The table lists the minimum direct gaps of 8 crystals that contain gallium, calculated with revPBE+D3(BJ) in GPAW 26.7.0. Before these calculations, all structures had been relaxed with PBE. Mean atomic masses are taken from the formulas, while all other values are calculated.

```
crystal            mean atomic mass (u)  minimum direct gap (eV)
Ga5SbP4 (Imm2)                     59.4                      0.6
LuAlGa2S6 (R3)                     53.4                      1.3
Al2GaAs2P (P3m1)                   50.8                      1.2
AlGa4P5 (Imm2)                     46.1                      1.9
Al2Ga2AsP3 (Amm2)                  45.2                      1.5
AlGa2P3 (C222)                     43.2                      1.8
Al2GaInN4 (P-42m)                  36.8                      1.8
Al4GaBN6 (Cm)                      22.7                      3.5
```

The minimum direct gap ranges from 0.6 eV for Ga5SbP4 to 3.5 eV for Al4GaBN6. Crystals with a larger minimum direct gap mostly have a lower mean atomic mass, though not without exception. The tendency does not hold for AlGa4P5 and AlGa2P3. With 1.9 eV against 1.8 eV, AlGa4P5 leads in minimum direct gap, while its mean atomic mass of 46.1 u is higher than the 43.2 u of AlGa2P3. For the 5 crystals that contain phosphorus, the mean minimum direct gap comes to 1.4 eV. The remaining crystals average 2.2 eV.